# Point defects in crystals that contain nitrogen: distance to the site's neighbours and change in volume per atom

The calculations cover 6 point defects in crystals that contain nitrogen. They were run with HSE12 in the unnamed plane-wave code. The table collects the resulting distance to the site's neighbours and change in volume per atom.

```json
[
  {"crystal": "Y2C3N6", "crystal structure": "C2/m", "defect": "Ge-doped, cell of 33 atoms", "mean distance to neighbours (Å)": 1.6624, "change in volume (%)": 1.8},
  {"crystal": "InN", "crystal structure": "wurtzite", "defect": "Cr-doped, cell of 48 atoms", "mean distance to neighbours (Å)": 1.8973, "change in volume (%)": -1.0},
  {"crystal": "Ti2N", "crystal structure": "rutile", "defect": "6.25% V", "mean distance to neighbours (Å)": 2.0124, "change in volume (%)": -1.0},
  {"crystal": "MoN", "crystal structure": "P6_3/mmc", "defect": "Ta-doped, cell of 32 atoms", "mean distance to neighbours (Å)": 2.1268, "change in volume (%)": 0.6},
  {"crystal": "Nb4N5", "crystal structure": "I4/m", "defect": "20% P", "mean distance to neighbours (Å)": 2.3827, "change in volume (%)": 11.3},
  {"crystal": "Ba6NO3F2", "crystal structure": "C2/m", "defect": "K-doped, cell of 36 atoms", "mean distance to neighbours (Å)": 2.8985, "change in volume (%)": 0.1}
]
```

The distance to the site's neighbours and the change in volume per atom show no clear relation in this table.